# Computed band gap, electronic permittivity, maximum zone-centre phonon frequency without LO shift and static permittivity for a set of crystals of two elements

We begin with a table of 6 crystals of two elements and their band gap, electronic permittivity, maximum zone-centre phonon frequency without LO shift and static permittivity. The values come from calculations with PBEsol+D3(BJ), carried out in Quantum ESPRESSO.

| crystal | band gap (eV) | electronic relative permittivity | max. phonon at Γ, no LO shift (cm⁻¹) | static relative permittivity |
|---|---|---|---|---|
| SiC (zinc blende) | 1.23 | 7.0 | 803.96 | 10 |
| AlP (zinc blende) | 1.40 | 8.3 | 447.69 | 10 |
| CdF2 (fluorite) | 2.96 | 2.9 | 314.69 | 8 |
| MgO (rock salt) | 4.92 | 3.2 | 413.46 | 10 |
| BN (wurtzite) | 4.93 | 4.6 | 1124.15 | 7 |
| RbF (rock salt) | 5.80 | 2.2 | 165.87 | 6 |

Of all the crystals listed, RbF has the largest band gap, at 5.80 eV. The smallest band gap belongs to SiC, at 1.23 eV. There is a tendency in the table for the band gap to be smaller where the static permittivity is higher. An exception is MgO. Its static permittivity (10) is higher than that of CdF2 (8), while its band gap (4.92 eV) is larger than that of CdF2 (2.96 eV). As a rule, PBEsol+D3(BJ) underestimates band gaps compared with measurement.